Calculated elastic constant C44, density, minimum optical phonon frequency and Young's modulus of crystals of space group R3

The table below lists the elastic constant C44, density, minimum optical phonon frequency and Young's modulus of 11 crystals of space group R3, as calculated with MACE-MPA-0 in MACE.

| crystal | C44 (GPa) | density (g/cm³) | min. optical phonon at Γ (cm⁻¹) | Young's modulus (GPa) |
|---|---|---|---|---|
| MgTeO | 15.8 | 5.2 | 30.29 | 30 |
| MnSnS3 | 14.6 | 4.1 | 48.49 | 56 |
| Pt3RuSi3Ge | 17.0 | 12.2 | 56.11 | 69 |
| LiCuBi2S6 | 12.4 | 5.2 | 56.41 | 36 |
| Be4CdAu3 | 50.7 | 11.5 | 67.77 | 115 |
| LiPb2BiO6 | 37.2 | 8.4 | 93.15 | 97 |
| ZrSi5Ge2C4 | 47.1 | 4.2 | 102.24 | 134 |
| MnCo3Si3Pb | 52.6 | 8.3 | 102.83 | 141 |
| Co3PdSi3Ge | 74.0 | 7.7 | 111.91 | 204 |
| Zr3Si3N8 | 57.1 | 4.7 | 112.70 | 168 |
| Gd2AlGaO6 | 60.5 | 6.9 | 123.91 | 155 |

The highest density in the table is found for Pt3RuSi3Ge, at 12.2 g/cm³, and the lowest density for MnSnS3, at 4.1 g/cm³. If the crystals are sorted by elastic constant C44, the values of density show no recognisable trend.